### Table of effective hole mass, mean nearest-neighbour distance and band gap for crystals that contain silver

We calculated the effective hole mass, mean nearest-neighbour distance and band gap of 6 crystals that contain silver with SCAN, using VASP 6.6.1, and list them in the following table. These results do not establish that every crystal listed can be made. Some exist only as computed structures.

| crystal | hole mass (mₑ) | mean nearest-neighbour distance (Å) | band gap (eV) |
|---|---|---|---|
| AlGaCuAgTe4 (I-4) | 0.135 | 2.595 | 0.3 |
| GaAgHg2S4 (Pmn2_1) | 0.228 | 2.383 | 0.5 |
| Cs2AgBiBr6 (Fm-3m) | 0.364 | 3.038 | 1.4 |
| Ag3AsSe3 (R3c) | 0.469 | 2.480 | 1.0 |
| KAgI2 (P-3m1) | 0.866 | 3.191 | 2.8 |
| La3AgSiS7 (P6_3) | 1.273 | 2.426 | 2.3 |

In most cases, the larger the band gap, the larger the effective hole mass. Cs2AgBiBr6 runs against this trend: its band gap is larger than that of Ag3AsSe3 (1.4 eV against 1.0 eV), yet its effective hole mass is smaller (0.364 mₑ against 0.469 mₑ). La3AgSiS7 has the largest effective hole mass (1.273 mₑ) and AlGaCuAgTe4 the smallest effective hole mass (0.135 mₑ).